### Crystals of space group C2/m that contain selenium, with calculated band gaps

For 7 crystals of space group C2/m that contain selenium, the band gaps were calculated with LDA, using CP2K 2026.2. The results are given in the following table. The structures used were those relaxed previously with PBE+D3(BJ), a separate method. The mean atomic mass requires no calculation of the kind described here. It is fixed by the formula.

```
crystal    mean atomic mass (u)  band gap (eV)
As2Se3                     77.4          0.446
MoSeS                      69.0          0.713
Ga3SeS2                    58.7          0.861
TiSn2Se6                   84.3          0.000
VSnSe4                     80.9          0.000
GaSbTeSe2                  95.4          0.000
Mo2SeS3                    61.2          0.657
```

A higher mean atomic mass mostly goes together with a smaller band gap in this table. Compared with Mo2SeS3, MoSeS has a higher mean atomic mass, 69.0 u against 61.2 u. Its band gap, however, is larger: 0.713 eV against 0.657 eV. A mean band gap of 0.744 eV is found for the 3 crystals that contain sulfur, and one of 0.112 eV for the others.

With LDA, calculated band gaps tend to fall below the measured values.